### Density, mean nearest-neighbour distance and density of states near the Fermi level of crystals of space group P-6m2

This table holds calculated density, mean nearest-neighbour distance and density of states near the Fermi level of 11 crystals of space group P-6m2. Method: PBEsol, program: SIESTA.

| crystal | density (g/cm³) | mean nearest-neighbour distance (Å) | DOS within 0.2 eV of the Fermi level (states/eV per atom) |
|---|---|---|---|
| TaSbS2 | 7.41 | 2.5366 | 0.300 |
| Li2CdSn | 4.95 | 2.6200 | 0.443 |
| VMoN2 | 7.90 | 2.0921 | 0.518 |
| LiMg2 | 1.44 | 3.0645 | 0.436 |
| In2Ni3Cu | 8.38 | 2.4872 | 0.494 |
| TaVBe2C2 | 8.86 | 1.9648 | 0.459 |
| Li2CdGe | 4.49 | 2.4993 | 0.464 |
| Li2CdPb | 6.44 | 2.6554 | 0.434 |
| HfTaNi6 | 12.21 | 2.4948 | 0.480 |
| LiMg7 | 1.68 | 3.1143 | 0.383 |
| In6SiS | 5.25 | 2.7048 | 0.394 |

A smaller mean nearest-neighbour distance is mostly found in crystals whose density of states near the Fermi level is higher. An exception: LiMg2 has a higher density of states near the Fermi level than TaSbS2 (0.436 states/eV per atom against 0.300 states/eV per atom), while its mean nearest-neighbour distance is larger (3.0645 Å against 2.5366 Å). For TaVBe2C2 and Li2CdGe the density of states near the Fermi level is close, 0.459 states/eV per atom and 0.464 states/eV per atom, while the mean nearest-neighbour distance is clearly apart, 1.9648 Å and 2.4993 Å. In the series Li2CdGe 0.464 states/eV per atom, Li2CdSn 0.443 states/eV per atom, Li2CdPb 0.434 states/eV per atom, one element moves down its group and the density of states near the Fermi level falls at each step. VMoN2 has the highest density of states near the Fermi level in the table, 0.518 states/eV per atom, and TaSbS2 the lowest, 0.300 states/eV per atom.